# Table of minimum direct gaps, crystals of space group F-43m

This table holds calculated minimum direct gaps for 12 crystals of space group F-43m. The method was r2SCAN, and the program was VASP. Geometry relaxation was done separately, using PBE. The mean atomic mass was not computed in these runs. It is set by the composition.

```
crystal     mean atomic mass (u)  minimum direct gap (eV)
MgZnAl4O8                  23.26                      5.0
BaSrZrSnO6                 53.09                      4.8
TiSiO4                     23.32                      4.7
CsRbHfCl6                  67.73                      4.7
BaCaLaAsO6                 48.72                      4.2
CsRbZrCl6                  58.03                      4.1
CaZrSnPbO6                 55.32                      3.7
CaZrHfPbO6                 61.30                      3.6
BaCaYNbO6                  45.52                      3.4
MgZnGa4O8                  35.47                      3.3
K2MgZrO4                   32.22                      2.6
MgZnIn4O8                  48.35                      2.0
```

- Plotted against the minimum direct gap, the mean atomic mass shows no clear pattern.
- Of all entries, MgZnAl4O8 shows the largest minimum direct gap, 5.0 eV. At the other end is MgZnIn4O8, with 2.0 eV.
- Mean minimum direct gap: 3.2 eV for the 4 crystals that contain magnesium, 4.2 eV for the others.